## Table: electron affinity, surface energy, ionisation energy and band gap for films that contain magnesium

Here are the calculated electron affinity, surface energy, ionisation energy and band gap for 10 films that contain magnesium, obtained with PBE in Quantum ESPRESSO 7.5.

```
crystal,crystal structure,film,electron affinity (eV),surface energy (J/m²),ionisation energy (eV),band gap (eV)
MgO(001),Pm-3n,6.6 Å,3.813,2.16,4.2,0.43
MgHf2O5(001),Cmcm,5.2 Å,2.236,1.63,5.5,3.24
MgZnCdO3(11-20),P3m1,4.7 Å,4.267,1.18,5.4,1.12
MgGaInO4(11-20),R3m,6.8 Å,4.386,1.06,6.1,1.69
La2MgTiO6(010),P2_1/c,5.7 Å,1.890,0.93,5.1,3.24
CaMg2Bi2(11-20),P-3m1,9.6 Å,3.493,0.51,4.1,0.63
KMgAs(100),P4/nmm,9.2 Å,2.593,0.49,3.5,0.90
MgCdSeS(11-20),R3m,8.4 Å,4.008,0.39,6.2,2.15
MgCdSe2(11-20),P3m1,6.5 Å,3.798,0.34,6.0,2.17
CsMgCl3(11-20),P6_3/mmc,14.9 Å,2.077,0.14,6.8,4.70
```

As a tendency, a larger band gap goes with a higher ionisation energy. La2MgTiO6(010) and MgGaInO4(11-20) go against this. The band gap of La2MgTiO6(010) is larger (3.24 eV against 1.69 eV), but its ionisation energy is lower (5.1 eV against 6.1 eV). The band gap is largest for CsMgCl3(11-20) (4.70 eV) and smallest for MgO(001) (0.43 eV).